Memo on mean nearest-neighbour distance, heat capacity at 300 K and linear thermal expansion coefficient at 300 K of crystals of three elements

The table below lists the mean nearest-neighbour distance, heat capacity at 300 K and linear thermal expansion coefficient at 300 K of 8 crystals of three elements, which I calculated with PBEsol in VASP.

```
crystal,structure,mean nearest-neighbour distance (Å),isobaric heat capacity at 300 K (J/(K·mol of atoms)),linear thermal expansion at 300 K (×10⁻⁶/K)
LaScP2,P4/mmm,2.818,24,13
Nb6SnSb,Pm-3,2.680,25,7
LiAg2Si,Heusler,2.673,24,21
MgZn2Te3,I-4m2,2.662,24,7
TiNiSn,half-Heusler,2.541,23,8
KScO2,R-3m,2.281,21,13
Al4PN3,P-43m,1.992,18,4
RbBrO3,R3m,1.949,22,53
```

Of all entries, LaScP2 shows the largest mean nearest-neighbour distance (2.818 Å), while RbBrO3 shows the smallest mean nearest-neighbour distance (1.949 Å). Mean nearest-neighbour distance and heat capacity at 300 K broadly move together. Most crystals with a larger mean nearest-neighbour distance also have a higher heat capacity at 300 K. I find that LaScP2 and Nb6SnSb break the tendency. LaScP2 has the larger mean nearest-neighbour distance (2.818 Å to 2.680 Å), while its heat capacity at 300 K, 24 J/(K·mol of atoms), is lower than that of Nb6SnSb, 25 J/(K·mol of atoms).